**Point defects in crystals that contain sulfur: change in volume per atom and distance to the site's neighbours**

This table collects calculated change in volume per atom and distance to the site's neighbours for 9 point defects in crystals that contain sulfur, obtained with PET-OMat-S+D3(BJ) in UPET.

```
crystal     crystal structure                      defect  change in volume (%)  mean distance to neighbours (Å)
ZrHfS4                  P-3m1  Se-doped, cell of 24 atoms                 0.952                           2.6641
Ga3InSe3S                P3m1  Pb-doped, cell of 32 atoms                 1.003                           2.6678
W2Mo2Se3S5               P3m1  As-doped, cell of 36 atoms                -0.283                           2.5578
ZrSn2SeS5                P3m1  As-doped, cell of 36 atoms                -0.026                           2.7120
WMoS4                   P-3m1  In-doped, cell of 48 atoms                 1.443                           2.5358
Sn2Se3S                 P-3m1                    5.56% Cl                -0.540                           2.8022
HfSeS                   P-3m1  Sb-doped, cell of 24 atoms                 1.482                           2.8652
PtSnSe2S2                P3m1  Te-doped, cell of 24 atoms                 2.411                           2.6584
Mo4Se5S3                   Pm                      10% As                -0.722                           2.5642
```

The largest distance to the site's neighbours belongs to Sb-doped HfSeS, at 2.8652 Å, while In-doped WMoS4 has the smallest, at 2.5358 Å. The distance to the site's neighbours does not follow the change in volume per atom in any clear way for these crystals.